Here are 7 crystals that contain lanthanum together with their mean nearest-neighbour distance, band gap and effective electron mass. These values are calculated, not measured: the method is vdW-DF-C09, and the program is SIESTA 5.4.2.

\begin{tabular}{lrrr}
\hline
crystal & mean nearest-neighbour distance (Å) & band gap (eV) & electron mass (mₑ) \\
\hline
LaLuAl2O6 (R3) & 1.9811 & 4.86 & 2.181 \\
La2ScAlO6 (R-3) & 2.0331 & 4.30 & 2.027 \\
LaYScAlO6 (R3) & 2.0113 & 4.53 & 1.742 \\
LaTa2AlO8 (Cm) & 1.9297 & 3.06 & 0.858 \\
La2MoO6 (P-31m) & 2.0484 & 1.61 & 0.771 \\
LaGaO3 (cubic perovskite) & 2.1033 & 3.32 & 0.570 \\
LaScO3 (P-6m2) & 2.2152 & 1.27 & 0.512 \\
\hline
\end{tabular}

The largest band gap in the table belongs to LaLuAl2O6 (4.86 eV). The smallest belongs to LaScO3 (1.27 eV). There is a clear tendency here: where the effective electron mass is larger, the band gap is usually larger too. An exception appears with La2ScAlO6 and LaYScAlO6. Although La2ScAlO6 has the larger effective electron mass (2.027 mₑ against 1.742 mₑ), its band gap of 4.30 eV is smaller than the 4.53 eV of LaYScAlO6. If we pick out the 4 crystals that contain aluminium, their mean band gap is 4.19 eV, compared with 2.07 eV for the remaining ones.